Table of surface energy and mean nearest-neighbour distance for films that contain nitrogen

This table covers 17 films that contain nitrogen. For each crystal it gives surface energy and mean nearest-neighbour distance. The values come from PET-OMat-S+D3(BJ) calculations run in UPET.

```
crystal          crystal structure    film  surface energy (J/m²)  mean nearest-neighbour distance (Å)
NaNO2(100)                    Imm2   7.1 Å                   0.33                               1.5457
In4AsP2N(11-20)                R3m   8.2 Å                   0.62                               2.4025
Y2AlGaN4(010)                   Cm   8.7 Å                   1.00                               1.9689
Si2CN4(100)                   Aea2  11.0 Å                   1.41                               1.4844
ZnGeN2(11-20)                  R3m   9.6 Å                   1.50                               1.8587
Sc3Al2N5(010)                 Immm   4.4 Å                   1.51                               2.0896
AlBPN(11-20)                  P3m1   9.5 Å                   1.66                               1.7184
LuN(001)                 rock salt  11.9 Å                   1.68                               2.2982
SrSiN2(010)                 P2_1/c  10.9 Å                   1.84                               1.9123
GaN(110)               zinc blende   6.4 Å                   2.11                               1.8999
TaNO(001)                   P2_1/c  10.1 Å                   2.20                               1.9753
LiPN2(110)                   I-42d   9.7 Å                   2.39                               1.7099
GaAlN2(010)                     Cm   7.9 Å                   2.40                               1.8655
Si2GeN4(010)                P2_1/m   4.4 Å                   2.84                               1.7031
Y2Sc2InN5(100)                C2/m  18.8 Å                   2.99                               2.2278
ScAlN2(10-10)                 R-3m   4.3 Å                   3.15                               1.9389
Si3N4(0001)                 P6_3/m   4.4 Å                   3.19                               1.6728
```

Of all crystals in the table, Si3N4(0001) has the highest surface energy, with 3.19 J/m². NaNO2(100) has the lowest, with 0.33 J/m². In this table, the surface energy and the mean nearest-neighbour distance show no clear relation.

AlBPN(11-20) and LuN(001) stand close together in surface energy, at 1.66 J/m² and 1.68 J/m². In mean nearest-neighbour distance they are clearly apart, at 1.7184 Å and 2.2982 Å. The 3 crystals that contain scandium have a mean surface energy of 2.55 J/m². The other crystals have a mean surface energy of 1.80 J/m².